For 16 crystals of space group Cmmm, we calculated the mean nearest-neighbour distance, bulk modulus and Debye temperature with PBE, using the unnamed code. The results are collected in the table below. The column with the mean atomic mass needs no calculation, since the formula fixes it.

<table>
<tr><th>crystal</th><th>mean nearest-neighbour distance (Å)</th><th>mean atomic mass (u)</th><th>bulk modulus (GPa)</th><th>elastic Debye temperature (K)</th></tr>
<tr><td>Cs2Rb3KBr6</td><td>3.6274</td><td>87</td><td>13</td><td>130</td></tr>
<tr><td>TiNb</td><td>2.8358</td><td>70</td><td>138</td><td>302</td></tr>
<tr><td>Li7Ge2</td><td>2.6034</td><td>22</td><td>31</td><td>445</td></tr>
<tr><td>Pt4SiGe</td><td>2.5129</td><td>147</td><td>192</td><td>267</td></tr>
<tr><td>Al6CoNi3Ru2</td><td>2.5047</td><td>50</td><td>177</td><td>535</td></tr>
<tr><td>Sc3InN4</td><td>2.2529</td><td>38</td><td>189</td><td>703</td></tr>
<tr><td>NaLaZr2O6</td><td>2.1924</td><td>44</td><td>145</td><td>558</td></tr>
<tr><td>HfNbO4</td><td>2.0676</td><td>56</td><td>216</td><td>496</td></tr>
<tr><td>ZrGeO4</td><td>1.9635</td><td>38</td><td>199</td><td>635</td></tr>
<tr><td>HfGeO4</td><td>1.9598</td><td>53</td><td>205</td><td>555</td></tr>
<tr><td>TiGeO4</td><td>1.9277</td><td>31</td><td>204</td><td>738</td></tr>
<tr><td>W2TeO9</td><td>1.9129</td><td>53</td><td>165</td><td>579</td></tr>
<tr><td>W2MoO9</td><td>1.9123</td><td>51</td><td>172</td><td>594</td></tr>
<tr><td>Hf2SiGeO8</td><td>1.8892</td><td>49</td><td>220</td><td>595</td></tr>
<tr><td>TiSiO4</td><td>1.8397</td><td>23</td><td>235</td><td>926</td></tr>
<tr><td>InPO4</td><td>1.7883</td><td>35</td><td>194</td><td>611</td></tr>
</table>

Of all entries, TiSiO4 has the highest Debye temperature (926 K), while Cs2Rb3KBr6 has the lowest (130 K). In most cases, the crystal with the higher Debye temperature has the smaller mean nearest-neighbour distance.

An example that does not fit is Sc3InN4, whose Debye temperature (703 K) is higher than that of W2TeO9 (579 K), although its mean nearest-neighbour distance (2.2529 Å) is larger than that of W2TeO9 (1.9129 Å). The tendency also fails for ZrGeO4 and W2MoO9. Although the Debye temperature of ZrGeO4 (635 K) is higher than that of W2MoO9 (594 K), the mean nearest-neighbour distance of ZrGeO4 (1.9635 Å) is larger than that of W2MoO9 (1.9123 Å). If we take only the 10 crystals that contain oxygen, the mean Debye temperature is 629 K, compared with 397 K for the remaining ones. For TiGeO4 738 K, ZrGeO4 635 K, HfGeO4 555 K, where one element moves down a group, the Debye temperature falls at every step.